### Calculated elastic constant C13 and longitudinal speed of sound of crystals of three elements

Using PET-OMAD-S as implemented in UPET, we obtain the elastic constant C13 and longitudinal speed of sound of 15 crystals of three elements, shown in the table.

<table>
<tr><th>crystal</th><th>C13 (GPa)</th><th>longitudinal speed of sound (km/s)</th></tr>
<tr><td>KMgP (P4/nmm)</td><td>17.46</td><td>5.188</td></tr>
<tr><td>La3Te2S (I4/mmm)</td><td>22.84</td><td>3.557</td></tr>
<tr><td>Hg4Te3Se (R3m)</td><td>30.30</td><td>2.701</td></tr>
<tr><td>ZnCd2Se3 (P3m1)</td><td>37.25</td><td>3.740</td></tr>
<tr><td>MgTiSe3 (R-3)</td><td>45.64</td><td>4.503</td></tr>
<tr><td>InBSb2 (P-4m2)</td><td>51.91</td><td>4.015</td></tr>
<tr><td>AlIn4P5 (I-4m2)</td><td>54.67</td><td>5.052</td></tr>
<tr><td>Ga2PdSi2 (P-3m1)</td><td>62.58</td><td>4.389</td></tr>
<tr><td>InAuP2 (R3m)</td><td>65.61</td><td>3.756</td></tr>
<tr><td>LiNbO3 (R3c)</td><td>67.73</td><td>6.572</td></tr>
<tr><td>TiAlMo2 (P4/mmm)</td><td>92.41</td><td>5.726</td></tr>
<tr><td>Sc5InN6 (P-3m1)</td><td>95.50</td><td>8.524</td></tr>
<tr><td>Zr2HfN3 (I4/mmm)</td><td>108.93</td><td>6.822</td></tr>
<tr><td>Nb3CN (R3m)</td><td>177.82</td><td>6.389</td></tr>
<tr><td>ZrHfN2 (R-3m)</td><td>190.25</td><td>6.443</td></tr>
</table>

Of all crystals listed, Sc5InN6 shows the highest longitudinal speed of sound, at 8.524 km/s, while Hg4Te3Se shows the lowest, at 2.701 km/s. In most cases, the crystal with the higher longitudinal speed of sound also has the higher elastic constant C13. KMgP departs from this trend: its longitudinal speed of sound is higher than that of InAuP2 (5.188 km/s against 3.756 km/s), yet its elastic constant C13 is lower (17.46 GPa against 65.61 GPa). The mean longitudinal speed of sound is 7.044 km/s among the 4 crystals that contain nitrogen and 4.473 km/s among the others.